Below are 8 point defects in crystals that contain niobium with their change in volume per atom, density of states near the Fermi level and distance to the site's neighbours. The values were calculated with PBEsol, using the unnamed plane-wave code.

| crystal | crystal structure | defect | change in volume (%) | DOS within 0.4 eV of the Fermi level (states/eV per atom) | mean distance to neighbours (Å) |
|---|---|---|---|---|---|
| Nb2InC | P6_3/mmc | W-doped, cell of 32 atoms | -0.572 | 0.443 | 2.1239 |
| Nb2Cr2CN | P4mm | O-doped, cell of 24 atoms | 0.179 | 0.451 | 2.1966 |
| YNbN2 | P6_3/mmc | Ta-doped, cell of 32 atoms | -0.064 | 0.037 | 2.2148 |
| NbS | WC type | 3.7% Se | 0.521 | 0.586 | 2.5695 |
| TaNbAsP | Imm2 | Ge-doped, cell of 36 atoms | 0.065 | 0.248 | 2.5993 |
| TaNbP2 | Cm | Te-doped, cell of 36 atoms | 1.796 | 0.247 | 2.6536 |
| NbGa3 | I4/mmm | 20% Mo | -0.917 | 0.255 | 2.7864 |
| Nb | bcc | 6.25% As | -0.766 | 1.129 | 2.8327 |

Nb with 6.25% As has the highest density of states near the Fermi level in the table (1.129 states/eV per atom). The lowest density of states near the Fermi level belongs to Ta-doped YNbN2 (0.037 states/eV per atom). Sorting by density of states near the Fermi level does not sort the change in volume per atom in any recognizable way. With densities of states near the Fermi level of 0.248 states/eV per atom and 0.247 states/eV per atom, Ge-doped TaNbAsP and Te-doped TaNbP2 are close in density of states near the Fermi level, yet their changes in volume per atom of 0.065 % and 1.796 % are not.